Values of effective hole mass, mean nearest-neighbour distance and band gap in crystals of four elements

All values in the table were calculated with r2SCAN using VASP. They cover the effective hole mass, mean nearest-neighbour distance and band gap of 9 crystals of four elements.

```
crystal	hole mass (mₑ)	mean nearest-neighbour distance (Å)	band gap (eV)
ZnCdSeS (Pm)	0.322	2.4311	1.4
Ga2CuAsS2 (I-4m2)	0.251	2.3335	0.4
Sc2TaNbO8 (Immm)	2.060	1.9964	2.7
B4SbAsP2 (Pmm2)	0.254	2.0307	0.8
MgGeSnS3 (P3m1)	0.221	2.7034	0.4
ZrSn2Pb3O9 (P4/mmm)	1.660	2.2116	2.6
Sc2Al3B3N8 (Pm)	1.365	1.7200	2.5
Mg5Hg3SeS7 (P3m1)	0.464	2.4804	0.9
Al3B2As3P2 (R3m)	0.297	2.1966	0.8
```

- The mean band gap is 0.8 eV for the 4 crystals that contain sulfur and 1.9 eV for all others.
- Where the effective hole mass is larger, the band gap is usually larger too.
- Mg5Hg3SeS7 and ZnCdSeS do not follow this: Mg5Hg3SeS7 has the larger effective hole mass (0.464 mₑ against 0.322 mₑ), but its band gap is smaller (0.9 eV against 1.4 eV).